### A table of volume per atom, density and formation energy for crystals of space group Cmcm that contain selenium

What follows is a table of 9 crystals of space group Cmcm that contain selenium together with their volume per atom, density and formation energy. The values are not measured but calculated, using PET-OMat-S as implemented in UPET 0.3.1. Unlike the other columns, the mean atomic mass requires no calculation of this kind, since it is fixed by the formula alone.

```
crystal	volume per atom (Å³)	mean atomic mass (u)	density (g/cm³)	formation energy (eV/atom)
BiSbSe4	36.9	107.77	4.85	-0.04
FeHSe2	16.7	53.70	5.33	-0.06
BiPSe4	32.5	92.64	4.73	-0.09
CoHSe2	16.8	54.47	5.39	-0.12
CrHSe2	19.0	52.74	4.62	-0.29
VBiSe4	32.1	95.97	4.96	-0.35
Ga2Tl2Te3Se	31.4	126.25	6.67	-0.42
MgMn2Se3	20.5	61.85	5.00	-0.65
Zr3Te2Se	22.9	101.31	7.35	-0.96
```

Comparing the mean atomic mass with the volume per atom, one finds that the two mostly rise together, a higher mean atomic mass going with a larger volume per atom in most of the table. The tendency does not hold everywhere. Compared with BiPSe4, Ga2Tl2Te3Se has the higher mean atomic mass (126.25 u against 92.64 u) but a volume per atom that is smaller, 31.4 Å³ against 32.5 Å³. Of the crystals listed, BiSbSe4 has the largest volume per atom, 36.9 Å³, and FeHSe2 the smallest, at 16.7 Å³.